Calculated volumes per atom of crystals that contain cadmium

Using VASP 6.6.1 at the PBE level, the volumes per atom were computed for 11 crystals that contain cadmium, and the table below reports them. The mean atomic mass listed here is derived from the formula, not computed by the workflow.

```
crystal      structure  mean atomic mass (u)  volume per atom (Å³)
CdPb3Te2         P-62m                 164.9                 38.49
CsCd2      cubic Laves                 119.2                 37.96
Cd3Te2Se         I-4m2                 111.9                 34.22
CdS5            I4/mmm                  45.5                 28.02
Mg3Cd2Te3       P4/mmm                  85.1                 27.89
CdSb2O2         P6/mmm                  77.6                 22.15
NaCdF4          P4/mmm                  35.2                 19.44
Be2Cd2S         I4/mmm                  55.0                 18.62
CdMo           WC type                 104.2                 17.95
CdSnO2            P3m1                  65.8                 17.04
Be2CdO3         P4/mmm                  29.7                  8.83
```

The largest volume per atom in this set belongs to CdPb3Te2 (38.49 Å³), and the smallest volume per atom belongs to Be2CdO3 (8.83 Å³). Comparing the columns shows that a higher mean atomic mass mostly accompanies a larger volume per atom, even if the pattern has exceptions. A counterexample appears with CdS5 and CdMo: with 28.02 Å³ against 17.95 Å³, CdS5 has the larger volume per atom, and still its mean atomic mass is lower, at 45.5 u compared with 104.2 u. Averaged over the 3 crystals that contain tellurium, the volume per atom is 33.53 Å³. For the rest of the table the mean is 21.25 Å³.